For 12 films with (001) faces, the surface energy, work function and density of states near the Fermi level were calculated with LDA in CP2K and are given below.

```
crystal,crystal structure,film,surface energy (J/m²),work function (eV),DOS within 0.2 eV of the Fermi level (states/eV per atom)
MnSe(001),rock salt,10.2 Å,0.55,3.988,0.498
Ni3Sn2Bi2(001),C2/m,15.6 Å,0.81,4.427,0.517
LaC2(001),I4/mmm,16.3 Å,1.08,4.375,0.332
Al2GaAs3(001),Immm,5.6 Å,1.15,4.651,0.629
TiN(001),rock salt,6.3 Å,1.75,3.240,0.378
ZrN(001),rock salt,13.7 Å,1.81,2.651,0.291
VO2(001),rutile,4.2 Å,1.95,4.995,0.361
TiCu2(001),Cmcm,6.5 Å,2.00,4.742,0.892
TiSi2(001),Fddd,4.3 Å,2.18,4.215,0.757
VSi2(001),Fddd,8.3 Å,2.42,4.628,0.848
TiSi(001),Pnma,10.0 Å,2.87,4.213,0.814
TiCu(001),P4/nmm,17.5 Å,2.90,3.961,0.913
```

The highest surface energy belongs to TiCu(001) and the lowest surface energy to MnSe(001). Across the table, density of states near the Fermi level and surface energy largely rise together. The trend does not hold for MnSe(001) compared with ZrN(001). With a density of states near the Fermi level of 0.498 states/eV per atom against 0.291 states/eV per atom, MnSe(001) still has the lower surface energy, 0.55 J/m² against 1.81 J/m².